## Surface energy and mean nearest-neighbour distance of films with (110) faces from calculation

We calculated the surface energy and mean nearest-neighbour distance of 8 films with (110) faces with EAM as implemented in LAMMPS 22 Jul 2025, and the table that follows reports the values obtained.

| crystal | crystal structure | film | surface energy (J/m²) | mean nearest-neighbour distance (Å) |
|---|---|---|---|---|
| AuPt(110) | P4/mmm | 6.0 Å | 1.438 | 2.7085 |
| Fe4Ni(110) | I4/m | 4.4 Å | 1.804 | 2.4272 |
| Pd(110) | fcc | 12.3 Å | 1.478 | 2.6696 |
| NiCu(110) | P4/mmm | 10.6 Å | 2.670 | 2.4982 |
| Fe3Ni(110) | Fm-3m | 6.0 Å | 1.573 | 2.4172 |
| TiAl(110) | P4/mmm | 17.9 Å | 1.177 | 2.8144 |
| WMo(110) | CsCl type | 13.3 Å | 2.388 | 2.7217 |
| Nb(110) | bcc | 7.0 Å | 2.055 | 2.7962 |

In the present set, the surface energy varies without any clear dependence on the mean nearest-neighbour distance. The calculated mean nearest-neighbour distance reaches its largest value for TiAl(110), namely 2.8144 Å, and its smallest for Fe3Ni(110), namely 2.4172 Å. Although the mean nearest-neighbour distance is almost identical for AuPt(110) (2.7085 Å) and WMo(110) (2.7217 Å), their surface energy differs markedly, at 1.438 J/m² against 2.388 J/m².